## Electron affinity and band gap of films with (010) faces

Ran 10 films with (010) faces in SIESTA 5.4.2 with vdW-DF. The table lists the resulting electron affinity and band gap. Crystal structures: relaxed with PBEsol first. The values here were calculated on those.

| crystal | crystal structure | film | electron affinity (eV) | band gap (eV) |
|---|---|---|---|---|
| YVPb2O6(010) | Amm2 | 12.4 Å | 4.01 | 2.10 |
| Al3GaS6(010) | Cm | 3.6 Å | 3.85 | 1.68 |
| AlGa3SbAs3(010) | Cm | 4.1 Å | 3.47 | 1.63 |
| AlGaSe3(010) | Cm | 7.6 Å | 4.16 | 1.06 |
| Ta2O5(010) | Pmmn | 13.0 Å | 4.50 | 0.93 |
| SiGe3H(010) | – | 13 Å, H-capped, H at the surface | 3.97 | 0.52 |
| Al2CdSnSb4(010) | Cm | 11.2 Å | 4.17 | 0.46 |
| SiGe3Cl(010) | – | 13 Å, H-capped, Cl at the surface | 5.41 | 0.41 |
| SiGe3Br(010) | – | 13 Å, H-capped, Br at the surface | 4.89 | 0.37 |
| SiGe3F(010) | – | 13 Å, H-capped, F at the surface | 6.77 | 0.36 |

Largest value of electron affinity is for SiGe3F(010) (6.77 eV). Smallest is for AlGa3SbAs3(010) (3.47 eV). Where the band gap is larger, the electron affinity is mostly smaller.

Not all pairs follow. For YVPb2O6(010), band gap is 2.10 eV and electron affinity is 4.01 eV. For AlGa3SbAs3(010), band gap is 1.63 eV and electron affinity is 3.47 eV. So the larger band gap comes with the larger electron affinity here. Average electron affinity: 5.26 eV over the 4 crystals that contain germanium, 4.03 eV over all others.